**Crystals of space group Pm, with mean nearest-neighbour distance, density, formation energy and lattice parameter b**

This table holds calculated mean nearest-neighbour distance, density, formation energy and lattice parameter b for 7 crystals of space group Pm. The method is rev-vdW-DF2, and the program is Quantum ESPRESSO.

```
crystal,mean nearest-neighbour distance (Å),density (g/cm³),formation energy (eV/atom),b (Å)
ZrSeS2,2.410,4.388,-1.2951,3.68
Ge2Sn2AsS2Cl,2.500,4.763,-0.3890,3.94
Ge2Sn2Se3S,2.639,5.446,-0.3800,3.98
Bi4Sb4Te5SeS6,2.913,6.447,-0.3204,4.15
Ga3SbTe4Se2,2.652,5.890,-0.2201,4.04
WMo3Te7S,2.696,7.768,-0.2190,3.47
Ge8Te4Se3S,2.629,5.477,-0.1563,4.05
```

Crystals with a higher formation energy mostly have a higher density too. Ge8Te4Se3S and Bi4Sb4Te5SeS6 go against this. Ge8Te4Se3S has the higher formation energy, -0.1563 eV/atom to -0.3204 eV/atom, while its density of 5.477 g/cm³ is lower than the 6.447 g/cm³ of Bi4Sb4Te5SeS6. The formation energy ranges from -1.2951 eV/atom for ZrSeS2 up to -0.1563 eV/atom for Ge8Te4Se3S. The formation energy of Ga3SbTe4Se2 is -0.2201 eV/atom, that of WMo3Te7S -0.2190 eV/atom, close to each other. Yet the density is 5.890 g/cm³ for Ga3SbTe4Se2 and 7.768 g/cm³ for WMo3Te7S. Mean formation energy: -0.2289 eV/atom for the 4 crystals that contain tellurium, -0.6880 eV/atom for all others.